### Results for crystals that contain selenium: formation energy and density of states near the Fermi level

The table below lists formation energy and density of states near the Fermi level for 9 crystals that contain selenium, all calculated with PBE+D3(BJ) in CP2K.

| crystal | structure | formation energy (eV/atom) | DOS within 0.2 eV of the Fermi level (states/eV per atom) |
|---|---|---|---|
| BaBiSe2Br | I4mm | -1.1043 | 0.258 |
| GaInTeSe2 | R3m | -0.4178 | 0.263 |
| AlGaTeSe2 | R3m | -0.5416 | 0.251 |
| GaAgSeS | P3m1 | -0.1088 | 0.408 |
| SnPbSeO2 | I4mm | -0.8711 | 0.429 |
| Zn3TeSe2 | P-3m1 | -0.3573 | 0.245 |
| BiSe3 | R3m | 0.0638 | 0.704 |
| GaSbTe2Se | R3m | -0.2086 | 0.191 |
| CdSnTeSe | Pmm2 | -0.3941 | 0.133 |

There is no obvious pattern connecting density of states near the Fermi level with formation energy in the table.